Electron affinity, minimum direct gap, mean nearest-neighbour distance and ionisation energy of single layers

For 11 single layers, the table gives the electron affinity, minimum direct gap, mean nearest-neighbour distance and ionisation energy that rVV10 calculations in the unnamed plane-wave code yield.

```
crystal,electron affinity (eV),minimum direct gap (eV),mean nearest-neighbour distance (Å),ionisation energy (eV)
Bi2Se3,4.68,1.147,2.83,5.77
V2Pd3S8,5.23,1.728,2.20,6.95
Sc2Ge2Se5,5.05,1.066,2.76,6.08
Sb2Se3,4.65,0.843,2.75,5.41
MgMn2O8,6.69,1.775,1.65,8.47
Nb2Sn3S10,5.73,0.509,2.50,6.09
CaCl2O4,2.29,2.791,1.73,5.03
GeSnSb4Se8,5.04,0.770,2.86,5.46
ThTe3,5.01,0.791,3.03,5.65
PtSnSe4,4.84,1.095,2.60,5.60
GeSnBi4Te8,4.50,0.960,3.10,5.17
```

- When we move to crystals whose ionisation energy is higher, the electron affinity mostly becomes larger too.
- Bi2Se3 runs against this tendency: its ionisation energy is higher than that of GeSnSb4Se8 (5.77 eV against 5.46 eV), yet its electron affinity is smaller (4.68 eV against 5.04 eV).
- The ionisation energy ranges from 5.03 eV for CaCl2O4 to 8.47 eV for MgMn2O8.